Films with (11-20) faces: ionisation energy, electron affinity and band gap

The following table presents calculated values of the ionisation energy, electron affinity and band gap for 13 films with (11-20) faces. The calculations were performed in GPAW with revPBE. The crystal structures used in these calculations had previously been relaxed with PBE.

| crystal | crystal structure | film | ionisation energy (eV) | electron affinity (eV) | band gap (eV) |
|---|---|---|---|---|---|
| KNaCl2(11-20) | R-3m | 8.5 Å | 5.9 | 1.5 | 4.39 |
| BN(11-20) | wurtzite | 5.1 Å | 6.4 | 2.5 | 3.98 |
| Mg2Zn8Se5S5(11-20) | – | 8 Å, Se at the surface | 5.9 | 3.4 | 2.55 |
| Mg2Zn8Te5S5(11-20) | – | 8 Å, Te at the surface | 5.5 | 3.1 | 2.40 |
| MgZnO2(11-20) | P3m1 | 9.9 Å | 5.6 | 3.5 | 2.13 |
| ZnCdSeS(11-20) | P3m1 | 6.2 Å | 5.9 | 3.8 | 2.11 |
| Zn3CdSe2S2(11-20) | P3m1 | 8.0 Å | 5.8 | 3.8 | 2.03 |
| CdS(11-20) | wurtzite | 8.4 Å | 6.1 | 4.2 | 1.96 |
| GaInAsN(11-20) | P3m1 | 3.7 Å | 4.9 | 3.4 | 1.51 |
| ZnCdHgS3(11-20) | P3m1 | 8.2 Å | 5.8 | 4.3 | 1.51 |
| AlGaSbP(11-20) | P3m1 | 8.3 Å | 5.0 | 3.8 | 1.25 |
| Cs2O(11-20) | R-3m | 10.7 Å | 1.9 | 1.3 | 0.62 |
| AlIn2As3(11-20) | P3m1 | 6.4 Å | 5.0 | 4.4 | 0.57 |

The largest band gap in the table belongs to KNaCl2(11-20), at 4.39 eV, while the smallest is that of AlIn2As3(11-20), at 0.57 eV. In most cases, a higher ionisation energy is accompanied by a larger band gap. The tendency does not hold for CdS(11-20) and Mg2Zn8Te5S5(11-20). The ionisation energy is 6.1 eV for CdS(11-20) and 5.5 eV for Mg2Zn8Te5S5(11-20), but the band gap of CdS(11-20), 1.96 eV, is smaller than the 2.40 eV of Mg2Zn8Te5S5(11-20). Although the ionisation energy of KNaCl2(11-20) (5.9 eV) is close to that of Zn3CdSe2S2(11-20) (5.8 eV), the two differ markedly in band gap, with 4.39 eV and 2.03 eV.